## Calculated formation energy and minimum direct gap for crystals that contain gallium

For 10 crystals that contain gallium, I calculated formation energy and minimum direct gap with PBE in Quantum ESPRESSO 7.5, and the table collects them. The column for mean atomic mass doesn't depend on the calculations at all, only on the formula.

<table>
<tr><th>crystal</th><th>structure</th><th>mean atomic mass (u)</th><th>formation energy (eV/atom)</th><th>minimum direct gap (eV)</th></tr>
<tr><td>Ga2PbO4</td><td>Ama2</td><td>58.66</td><td>−1.6495</td><td>3.566</td></tr>
<tr><td>Rb6AlGaO6</td><td>Cm</td><td>50.39</td><td>−1.7100</td><td>2.457</td></tr>
<tr><td>AlGaSnO5</td><td>P2/m</td><td>36.93</td><td>−2.0858</td><td>2.087</td></tr>
<tr><td>YGaBN3</td><td>P3m1</td><td>35.24</td><td>−0.3721</td><td>1.320</td></tr>
<tr><td>Al4GaIn2N7</td><td>Imm2</td><td>36.10</td><td>−0.7628</td><td>1.268</td></tr>
<tr><td>AlGa3In2N6</td><td>Cm</td><td>45.82</td><td>−0.3921</td><td>0.970</td></tr>
<tr><td>Zn2Ga2CdGeO8</td><td>Cm</td><td>41.66</td><td>−1.4503</td><td>0.756</td></tr>
<tr><td>AlGa3In2N6</td><td>P3m1</td><td>45.82</td><td>−0.3505</td><td>0.532</td></tr>
<tr><td>GaIn4AsP4</td><td>Imm2</td><td>72.78</td><td>−0.2552</td><td>0.260</td></tr>
<tr><td>Ga6SbAs4P</td><td>R3</td><td>72.56</td><td>−0.3024</td><td>0.152</td></tr>
</table>

- By and large, the minimum direct gap is smaller for crystals whose formation energy is higher.
- Against the tendency, YGaBN3 and Zn2Ga2CdGeO8 stand the other way round in minimum direct gap: YGaBN3 has the higher formation energy (−0.3721 eV/atom vs. −1.4503 eV/atom), but a minimum direct gap of 1.320 eV, which is larger than 0.756 eV.
- The 4 crystals that contain oxygen have a mean minimum direct gap of 2.216 eV, the others one of 0.750 eV.
- Of all entries, Ga2PbO4 shows the largest minimum direct gap, 3.566 eV, and Ga6SbAs4P the smallest, 0.152 eV.